### Substitution energy and change in volume per atom of point defects in crystals that contain yttrium

The following table reports the substitution energy and change in volume per atom of 6 point defects in crystals that contain yttrium. All values were computed at the MACE-MPA-0 level with MACE 0.3.16.

```
crystal  crystal structure                      defect  substitution energy (eV)  change in volume (%)
YGa3            Cu3Au type  Ca-doped, cell of 32 atoms                     0.974                  −0.1
Y2CBrN3               Cmmm   S-doped, cell of 28 atoms                     0.651                   4.7
YB2                 P6/mmm   S-doped, cell of 24 atoms                     0.315                   3.4
YAl2           cubic Laves  Lu-doped, cell of 24 atoms                     0.153                  −0.6
YOs2              P6_3/mmc  Hf-doped, cell of 36 atoms                    −0.144                  −0.6
YPtBi         half-Heusler  Sb-doped, cell of 24 atoms                    −0.526                  −0.8
```

- The change in volume per atom ranges from −0.8 % for Sb-doped YPtBi to 4.7 % for S-doped Y2CBrN3.
- There is a tendency for the change in volume per atom to increase along with the substitution energy: crystals with a higher substitution energy mostly have a larger change in volume per atom.
- Not all crystals follow this pattern. The substitution energy is higher for Ca-doped YGa3 (0.974 eV) than for S-doped Y2CBrN3 (0.651 eV), whereas the change in volume per atom of Ca-doped YGa3 (−0.1 %) is smaller than that of S-doped Y2CBrN3 (4.7 %).

The defects considered are in the neutral charge state. Their energies are given for atoms exchanged with the pure elements.